### Overview of surface energy and work function in films with (010) faces

Here you will find 10 films with (010) faces together with their surface energy and work function. Every value comes from a PBE calculation run in VASP 6.6.1.

<table>
<tr><th>crystal</th><th>crystal structure</th><th>film</th><th>surface energy (J/m²)</th><th>work function (eV)</th></tr>
<tr><td>WMo3(010)</td><td>Cmmm</td><td>8.9 Å</td><td>2.9</td><td>4.673</td></tr>
<tr><td>CoNiB2(010)</td><td>Amm2</td><td>5.8 Å</td><td>2.7</td><td>4.922</td></tr>
<tr><td>HfTiSi2(010)</td><td>Pmc2_1</td><td>15.4 Å</td><td>2.4</td><td>3.929</td></tr>
<tr><td>ZrPtSi(010)</td><td>Pnma</td><td>3.9 Å</td><td>2.1</td><td>4.276</td></tr>
<tr><td>WSiGe(010)</td><td>Pmmn</td><td>16.1 Å</td><td>1.9</td><td>4.495</td></tr>
<tr><td>HfMo(010)</td><td>Cmmm</td><td>12.3 Å</td><td>1.6</td><td>3.998</td></tr>
<tr><td>Cu5Pt(010)</td><td>C2/m</td><td>11.8 Å</td><td>1.4</td><td>4.472</td></tr>
<tr><td>TiNb3O8(010)</td><td>Cmmm</td><td>10.4 Å</td><td>0.6</td><td>4.074</td></tr>
<tr><td>SrGa2In2(010)</td><td>Imm2</td><td>7.3 Å</td><td>0.5</td><td>3.784</td></tr>
<tr><td>CuAuSn8(010)</td><td>C222</td><td>5.9 Å</td><td>0.3</td><td>3.702</td></tr>
</table>

Of all entries, CuAuSn8(010) has the smallest work function and CoNiB2(010) the largest, at 3.702 eV and 4.922 eV respectively. There is a general trend in the table for the surface energy to be higher where the work function is larger. The trend does not hold for Cu5Pt(010) and HfTiSi2(010). Cu5Pt(010) has a larger work function than HfTiSi2(010) (4.472 eV and 3.929 eV). Its surface energy of 1.4 J/m² is still lower than the 2.4 J/m² of HfTiSi2(010).